Minimum direct gap and effective hole mass calculated for crystals that contain germanium

The following table contains minimum direct gap and effective hole mass for 15 crystals that contain germanium. The values were calculated with GPAW at the LDA level. Structural relaxation was carried out in advance with r2SCAN+rVV10. The mean atomic mass is not a result of the calculations but follows directly from the formula.

| crystal | minimum direct gap (eV) | mean atomic mass (u) | hole mass (mₑ) |
|---|---|---|---|
| Ge3SnO6 (R3) | 3.14 | 43.3 | 0.89 |
| GeICl (Pnma) | 2.34 | 78.3 | 0.76 |
| MgZrGe2O5 (P3m1) | 1.17 | 37.9 | 3.98 |
| GeSnS4 (P-3m1) | 0.94 | 53.3 | 0.66 |
| Sc2Ge2S5 (P-3m1) | 0.86 | 43.9 | 0.66 |
| GeSnSe2 (Pm) | 0.83 | 87.3 | 0.33 |
| ScGe2SbS5 (P3m1) | 0.82 | 52.5 | 0.56 |
| GeSe (Pnma) | 0.76 | 75.8 | 1.41 |
| In2Ge2S5 (P-3m1) | 0.68 | 59.5 | 0.78 |
| ScGe2SbSe5 (P3m1) | 0.67 | 78.5 | 1.04 |
| InGeBi3Se7 (P3m1) | 0.51 | 113.9 | 0.48 |
| Ge2BiSbTe5 (P3m1) | 0.50 | 123.8 | 0.11 |
| GeBi3SbTe7 (P3m1) | 0.41 | 142.9 | 0.14 |
| Ge2Bi2Se5 (P-3m1) | 0.33 | 106.5 | 0.23 |
| Ge4Te2SeS (Pm) | 0.29 | 82.1 | 0.23 |

Crystals with a higher mean atomic mass tend to have a smaller minimum direct gap. This tendency is not followed by GeICl and ScGe2SbS5. Although GeICl has the higher mean atomic mass (78.3 u against 52.5 u), its minimum direct gap is larger (2.34 eV against 0.82 eV).